Volume per atom, heat capacity at 300 K, Grüneisen parameter and linear thermal expansion coefficient at 300 K in crystals of space group Pmma

With r2SCAN in VASP, we calculate the volume per atom, heat capacity at 300 K, Grüneisen parameter and linear thermal expansion coefficient at 300 K of 7 crystals of space group Pmma and list them below.

```
crystal  volume per atom (Å³)  isobaric heat capacity at 300 K (J/(K·mol of atoms))  Grüneisen parameter at 300 K  linear thermal expansion at 300 K (×10⁻⁶/K)
TaPt                     16.2                                                 25.08                         2.458                                         7.80
NbPt                     16.2                                                 24.83                         2.394                                         8.06
VPt                      14.1                                                 24.57                         2.373                                         8.66
PtW                      15.3                                                 24.64                         2.287                                         6.25
OsRe                     14.3                                                 24.47                         2.235                                         4.99
ScTi                     20.7                                                 24.44                         0.875                                         7.40
SiGe                     21.4                                                 21.45                         0.647                                         4.25
```

The heat capacity at 300 K ranges from 21.45 J/(K·mol of atoms) for SiGe to 25.08 J/(K·mol of atoms) for TaPt. Where the Grüneisen parameter is larger, the heat capacity at 300 K tends to be higher too. The tendency fails for VPt against PtW: the Grüneisen parameter of VPt is larger (2.373 versus 2.287), and still its heat capacity at 300 K is lower (24.57 J/(K·mol of atoms) versus 24.64 J/(K·mol of atoms)). We follow one element down its group in VPt 24.57 J/(K·mol of atoms), NbPt 24.83 J/(K·mol of atoms), TaPt 25.08 J/(K·mol of atoms). The heat capacity at 300 K rises at every step. On average, the heat capacity at 300 K is 24.78 J/(K·mol of atoms) for the 4 crystals that contain platinum and 23.45 J/(K·mol of atoms) for the others.